The following table presents the defect formation energy and maximum gap near the Fermi level of 15 point defects in crystals that contain phosphorus, as calculated with PBE using Quantum ESPRESSO.

```
crystal      crystal structure                                             defect  defect formation energy (eV)  max. gap near the Fermi level (eV)
GaAlP2                     R3m                Al-on-Ga antisite, cell of 28 atoms                          -0.4                               1.634
Al3GaSb2P2               P-4m2                Al-on-Ga antisite, cell of 32 atoms                           0.0                               0.857
Al4SbAsP2                   Cm   As-on-P antisite (site 2 of 2), cell of 32 atoms                           0.2                               0.827
GaP                       R-3m                 Ga-on-P antisite, cell of 28 atoms                           1.1                               0.450
Al3Ga3As2P4               Pmm2                   H interstitial, cell of 25 atoms                           1.7                               0.993
Li5PCl2                   P2/m         Li vacancy (site 1 of 5), cell of 31 atoms                           1.9                               1.638
GaIn5P6                   P3m1                  Ga interstitial, cell of 37 atoms                           2.2                               0.279
GaInAsP                    R3m                 P-on-Ga antisite, cell of 28 atoms                           2.2                               0.248
Al2Ga2As3P                P3m1                   P interstitial, cell of 33 atoms                           2.6                               0.256
K4HgP2                    R-3m                       Hg vacancy, cell of 27 atoms                           2.8                               0.490
Al2Ga3As3P2                R3m  Ga-on-P antisite (next to 4 Al), cell of 30 atoms                           3.1                               0.605
Al2Ga2AsP3                Pmm2   Al-on-P antisite (site 1 of 2), cell of 32 atoms                           3.6                               0.310
LiPS3                     C2/m                 P-on-Li antisite, cell of 30 atoms                           3.6                               0.899
Ca3PCl3                  Pm-3m                        P vacancy, cell of 27 atoms                           4.3                               1.048
BaSr2P2O8                 R-3m                        P vacancy, cell of 25 atoms                          13.0                               0.519
```

Within this table, the defect formation energy and the maximum gap near the Fermi level show no clear relation to each other. Of all the entries, the P vacancy in BaSr2P2O8 shows the highest defect formation energy (13.0 eV), while the Al-on-Ga antisite in GaAlP2 shows the lowest defect formation energy (-0.4 eV).

Only neutral defects are considered, and the energies assume that atoms are exchanged with the pure elements.